## Calculated distance to the site's neighbours and maximum gap near the Fermi level of point defects in crystals that contain silicon

14 point defects in crystals that contain silicon are listed below with their distance to the site's neighbours and maximum gap near the Fermi level. All values were calculated with PBE in VASP.

```
crystal	crystal structure	defect	mean distance to neighbours (Å)	max. gap near the Fermi level (eV)
TiPtSi	half-Heusler	12.5% Mn	2.5544	0.258
Si	P6_3/mmc	Bi-doped, cell of 36 atoms	2.6573	0.264
SiGe	I-4m2	16.7% As	2.5010	0.349
SiGe5N8	I-4	12.5% S	2.2471	0.403
Si5SnC6	P3m1	5.56% P	2.2235	0.882
Si3SnO8	C2/m	12.5% N	1.9118	1.370
SiGeSnN4	Pm	Ga-doped, cell of 28 atoms	1.8949	1.849
Mg2SiGeN4	Pc	O-doped, cell of 32 atoms	2.0272	2.013
Hf3Si3N8	R3	Se-doped, cell of 28 atoms	2.4336	2.218
SiGeO4	P-42_1m	Al-doped, cell of 24 atoms	1.8929	2.693
Si2GeN4	Pm	Sn-doped, cell of 28 atoms	2.0004	2.928
Zr2SiGeO8	I-4	Hf-doped, cell of 24 atoms	2.2144	4.014
Si3N4	P6_3/m	Al-doped, cell of 28 atoms	1.8413	4.197
HfSiO4	P6_3mc	16.7% In	2.0178	4.265
```

In most cases, the distance to the site's neighbours is smaller where the maximum gap near the Fermi level is larger. Hf-doped Zr2SiGeO8 runs against this: its maximum gap near the Fermi level is larger than that of Ga-doped SiGeSnN4 (4.014 eV against 1.849 eV), yet its distance to the site's neighbours is larger (2.2144 Å against 1.8949 Å). The same holds for HfSiO4 with 16.7% In against Al-doped SiGeO4: maximum gap near the Fermi level 4.265 eV against 2.693 eV, hence larger for HfSiO4 with 16.7% In, while the distance to the site's neighbours of HfSiO4 with 16.7% In (2.0178 Å) is larger than the 1.8929 Å of Al-doped SiGeO4.